**Volume per atom and density across crystals of space group I4/mmm that contain nitrogen**

We calculate the volume per atom and density of 11 crystals of space group I4/mmm that contain nitrogen with rev-vdW-DF2, running CP2K 2026.2, and collect the results in this table. The mean atomic mass column needs only the formula of each crystal, not a calculation.

| crystal | volume per atom (Å³) | mean atomic mass (u) | density (g/cm³) |
|---|---|---|---|
| MgN2 | 10.1 | 17.4 | 2.9 |
| CaN2 | 12.7 | 22.7 | 3.0 |
| Sr2ZnN2 | 19.2 | 53.7 | 4.6 |
| YSc2N3 | 12.6 | 36.8 | 4.9 |
| Sc2GaN3 | 10.9 | 33.6 | 5.1 |
| Al2GaN3 | 8.9 | 27.6 | 5.2 |
| Zr4CN2 | 14.1 | 57.8 | 6.8 |
| GaIn2N3 | 12.1 | 56.9 | 7.8 |
| Zr2HfN3 | 11.9 | 67.2 | 9.3 |
| Hf4CN2 | 13.4 | 107.7 | 13.4 |
| WN | 11.8 | 98.9 | 14.0 |

At 14.0 g/cm³, the density of WN is the highest in the table. MgN2 sits at the other end with 2.9 g/cm³. A higher mean atomic mass generally goes with a higher density in this table. Compare Sr2ZnN2 with Al2GaN3: Sr2ZnN2 has a higher mean atomic mass (53.7 u against 27.6 u), and still its density is lower (4.6 g/cm³ against 5.2 g/cm³). Sr2ZnN2 is less dense than Al2GaN3 despite its heavier atoms. The reason is the volume per atom, 19.2 Å³ for Sr2ZnN2 against 8.9 Å³ for Al2GaN3.